For 9 crystals of three elements I calculated the minimum direct gaps with PW91, using FLEUR MaX-R8.1. The results are in the table. All structures had been relaxed with PBE first, and the calculations here were done on those. The mean atomic mass was derived from the formula rather than from the runs.

| crystal | structure | minimum direct gap (eV) | mean atomic mass (u) |
|---|---|---|---|
| MgZn2O3 | P3m1 | 1.257 | 33.84 |
| Sc3InO6 | R3 | 3.841 | 34.57 |
| MgZn3O4 | Amm2 | 1.303 | 35.56 |
| SrLiN | P4_2/mmc | 0.841 | 36.19 |
| SrZrO3 | cubic perovskite | 3.640 | 45.37 |
| HfSiC2 | P3m1 | 0.970 | 57.65 |
| TaO2F | P4/mmm | 2.514 | 57.99 |
| KBiS2 | R-3m | 1.759 | 78.05 |
| CaPbTe2 | P4/mmm | 1.089 | 125.62 |

In terms of minimum direct gap, Sc3InO6 was at the top with 3.841 eV and SrLiN at the bottom with 0.841 eV. In this table the minimum direct gap and the mean atomic mass showed no clear relation. Averaged over the 5 crystals that contain oxygen, the minimum direct gap was 2.511 eV. For the others the mean was 1.165 eV.